### Crystals that contain antimony and their effective hole mass and minimum direct gap

Below you'll find the effective hole mass and minimum direct gap of 14 crystals that contain antimony. Everything was calculated in GPAW at the GLLB-SC level. The structures themselves were relaxed beforehand with r2SCAN. Just to be clear, the mean atomic mass comes from the formula, not from the calculations.

| crystal | hole mass (mₑ) | mean atomic mass (u) | minimum direct gap (eV) |
|---|---|---|---|
| Ge2Sb2Te3S2 (Cm) | 0.195 | 92.9 | 0.731 |
| Na3SbS4 (I-43m) | 1.109 | 39.9 | 3.728 |
| B2SbAs (R3m) | 0.222 | 54.6 | 1.615 |
| SrCa2Sb2 (P-3m1) | 0.497 | 82.3 | 3.062 |
| GaAlSb2 (R3m) | 0.107 | 85.1 | 0.645 |
| Ga8Sb2As3P3 (Pm) | 0.122 | 69.9 | 0.462 |
| Sr2AlSbO6 (Fm-3m) | 1.182 | 42.0 | 4.886 |
| Sb2O3 (Fdd2) | 1.110 | 58.3 | 5.127 |
| AlGa3Sb4 (P3m1) | 0.074 | 90.4 | 0.347 |
| OsSb2 (Pnnm) | 0.365 | 144.6 | 0.956 |
| InAlSb2 (I-42d) | 0.134 | 96.3 | 1.209 |
| Li3Sb (P6_3/mmc) | 0.488 | 35.6 | 2.673 |
| B3SbAs2 (Imm2) | 0.233 | 50.7 | 1.777 |
| TiNbSbO6 (P-1) | 1.328 | 39.8 | 3.628 |

There's a general trend here: the larger the effective hole mass, the larger the minimum direct gap, more or less. OsSb2 and B2SbAs don't follow the trend. The effective hole mass of OsSb2 is 0.365 mₑ, that of B2SbAs 0.222 mₑ, yet OsSb2 has the smaller minimum direct gap: 0.956 eV against 1.615 eV.

There's a further exception with Sb2O3 and TiNbSbO6. The effective hole mass of TiNbSbO6 (1.328 mₑ) is larger than that of Sb2O3 (1.110 mₑ), and yet the minimum direct gap of TiNbSbO6, 3.628 eV, is smaller than that of Sb2O3, 5.127 eV. Take the 3 crystals that contain oxygen: mean minimum direct gap 4.547 eV. The others: mean minimum direct gap 1.564 eV. Of all the crystals listed, Sb2O3 comes out with the largest minimum direct gap, 5.127 eV, while AlGa3Sb4 has the smallest, 0.347 eV.